The table below lists the change in volume per atom, distance to the site's neighbours and maximum gap near the Fermi level of 12 point defects in crystals that contain aluminium. All values were calculated with PBE in VASP.

| crystal | crystal structure | defect | change in volume (%) | mean distance to neighbours (Å) | max. gap near the Fermi level (eV) |
|---|---|---|---|---|---|
| AlInCu2O4 | C2/m | 25% Pd | 1.089 | 2.0107 | 0.24 |
| Al7As5P2 | R3m | Mg-doped, cell of 42 atoms | 0.818 | 2.5573 | 1.34 |
| Al2GaInP4 | Pm | 6.25% Ge | 0.846 | 2.5034 | 0.96 |
| ScAlO3 | Pnma | 12.5% Hf | 0.513 | 2.2479 | 4.61 |
| AlAs | wurtzite | S-doped, cell of 36 atoms | −0.221 | 2.4757 | 1.42 |
| InAlN2 | P3m1 | Sc-doped, cell of 36 atoms | −0.618 | 2.0773 | 1.22 |
| YScAl4N6 | Cm | S-doped, cell of 36 atoms | 3.175 | 2.3338 | 2.52 |
| LaScAlBiO6 | R3 | Zn-doped, cell of 40 atoms | 1.348 | 2.1028 | 2.28 |
| Al2AsP | P-4m2 | Se-doped, cell of 32 atoms | −0.310 | 2.5654 | 1.13 |
| Al4Sb2AsP | P-42m | Cd-doped, cell of 32 atoms | 0.895 | 2.7084 | 0.44 |
| Al3GaIn2N6 | P3m1 | Zn-doped, cell of 48 atoms | −0.061 | 2.0544 | 1.09 |
| AlN | zinc blende | 12.5% Zn | 1.972 | 2.0114 | 3.00 |

No clear trend connects the change in volume per atom with the distance to the site's neighbours here. The distance to the site's neighbours ranges from 2.0107 Å for AlInCu2O4 with 25% Pd to 2.7084 Å for Cd-doped Al4Sb2AsP.